Below are defect formation energy, outward shift of the neighbours, maximum shift of a host atom and density of states near the Fermi level of 8 point defects in crystals that contain barium. We calculated them with VASP at the PBE level.

\begin{tabular}{lrrrrrr}
\hline
crystal & crystal structure & defect & defect formation energy (eV) & mean outward shift of neighbours (Å) & max. shift of a host atom (Å) & DOS within 0.4 eV of the Fermi level (states/eV per atom) \\
\hline
BaPd2As2 & I4/mmm & Ba vacancy, cell of 24 atoms & 3.493 & 0.005 & 0.10 & 0.6 \\
Ba2TiNbO6 & P4/mmm & Ba vacancy, cell of 39 atoms & 3.306 & 0.038 & 0.22 & 0.2 \\
BaRu2As2 & I4/mmm & Ba vacancy, cell of 24 atoms & 2.934 & -0.019 & 0.14 & 0.5 \\
Ba2YTi3O8 & P4/mmm & Ti vacancy (5-fold site), cell of 27 atoms & 1.887 & 0.173 & 0.22 & 0.3 \\
BaMg4Si3 & P4/mmm & Si vacancy (8-fold site), cell of 31 atoms & 1.755 & -0.032 & 0.03 & 0.3 \\
Ba2CuTeO2 & P4/mmm & Te vacancy, cell of 23 atoms & 1.314 & 0.002 & 0.10 & 0.2 \\
BaTaAl4Au4 & P4mm & Au-on-Al antisite (site 2 of 3), cell of 30 atoms & 0.306 & 0.100 & 0.47 & 0.5 \\
BaHfBiSb & R3m & Ba-on-Hf antisite, cell of 28 atoms & -0.213 & 0.343 & 0.37 & 0.3 \\
\hline
\end{tabular}

In this table, outward shift of the neighbours and maximum shift of a host atom tend to rise together. The Ba vacancy in BaPd2As2 and the Ba vacancy in BaRu2As2 go against this tendency. The Ba vacancy in BaPd2As2 has the larger outward shift of the neighbours (0.005 Å against -0.019 Å), but its maximum shift of a host atom is smaller (0.10 Å against 0.14 Å). The outward shift of the neighbours ranges from -0.032 Å for the Si vacancy in BaMg4Si3 to 0.343 Å for the Ba-on-Hf antisite in BaHfBiSb.

No charged defects are considered. Each energy is for atoms exchanged with the pure elements.